### Data on mean nearest-neighbour distances for crystals that contain tungsten

Listed below are 11 crystals that contain tungsten with their mean nearest-neighbour distances, as obtained from SevenNet-0 calculations in SevenNet. The mean atomic mass follows directly from the formula of each crystal and is not a result of the calculations.

\begin{tabular}{lrrr}
\hline
crystal & structure & mean atomic mass (u) & mean nearest-neighbour distance (Å) \\
\hline
Sr2CdWO6 & Imm2 & 56.7 & 2.11 \\
WSiC2 & Pmc2\_1 & 59.0 & 1.90 \\
Ba2CuWO6 & I4/mmm & 61.8 & 2.14 \\
ZnCd2WN4 & Pc & 66.3 & 2.01 \\
CrW2MoN4 & P3m1 & 71.5 & 2.12 \\
NbWC2 & R-3m & 75.2 & 2.21 \\
Co6WMo & P4/mmm & 79.2 & 2.54 \\
HfW3C2 & P6\_3/mmc & 125.7 & 2.29 \\
Ta3WMo2 & Amm2 & 153.1 & 2.74 \\
TaNbW4 & F-43m & 168.2 & 2.80 \\
TaW6 & Fmmm & 183.4 & 2.73 \\
\hline
\end{tabular}

A higher mean atomic mass mostly goes with a larger mean nearest-neighbour distance in this set. The tendency does not hold in every case. Compare WSiC2 and Sr2CdWO6: the former has the higher mean atomic mass (59.0 u against 56.7 u), but its mean nearest-neighbour distance is smaller (1.90 Å against 2.11 Å). WSiC2 has the smallest mean nearest-neighbour distance in the table, at 1.90 Å. The largest mean nearest-neighbour distance, 2.80 Å, is found for TaNbW4.